The following table summarizes the longitudinal speed of sound, density, bulk modulus and mean nearest-neighbour distance calculated for 13 crystals that contain silicon, where every calculation used PET-OMAD-S in UPET.

```
crystal              longitudinal speed of sound (km/s)  density (g/cm³)  bulk modulus (GPa)  mean nearest-neighbour distance (Å)
Cu2SiO3 (Cmc2_1)                                    4.3            4.756                  61                                1.709
Si5PbN8 (Pm)                                        7.8            4.787                 165                                1.766
Hf2Si3GeN8 (Pm)                                     6.7            5.917                 190                                1.797
BaSr2Al3Si3H3 (R3)                                  5.4            3.490                  51                                2.124
Si4Ge3Sn2C3 (P3m1)                                  6.0            4.823                 102                                2.132
ZnCuAgSiS4 (I-4)                                    5.2            4.335                  80                                2.232
ZrHfCo4Si4 (Cmmm)                                   6.4            7.856                 185                                2.345
GaAgSiSe4 (I-4)                                     3.4            5.030                  35                                2.357
ZrIrSi3 (I4mm)                                      5.3            7.726                 159                                2.428
TaMoSi (Fmmm)                                       5.6           11.260                 213                                2.548
Ti4PdPt3SiSn3 (R3m)                                 4.8            9.412                 143                                2.579
ZrMoSi4 (Cmme)                                      6.8            5.624                 153                                2.614
Zr2Si2SeS (P4mm)                                    6.2            5.603                 118                                2.628
```

The bulk modulus ranges from 35 GPa for GaAgSiSe4 to 213 GPa for TaMoSi. In general, a higher density goes along with a higher bulk modulus in this set. For GaAgSiSe4 and ZnCuAgSiS4 the tendency does not hold. With 5.030 g/cm³, the density of GaAgSiSe4 is higher than the 4.335 g/cm³ of ZnCuAgSiS4, yet its bulk modulus, 35 GPa, is lower than 80 GPa. A further exception concerns Ti4PdPt3SiSn3 and Si5PbN8: although Ti4PdPt3SiSn3 has the higher density (9.412 g/cm³ against 4.787 g/cm³), its bulk modulus of 143 GPa is lower than the 165 GPa found for Si5PbN8. While the density hardly differs between Cu2SiO3 (4.756 g/cm³) and Si5PbN8 (4.787 g/cm³), the bulk modulus does, being 61 GPa for the former and 165 GPa for the latter.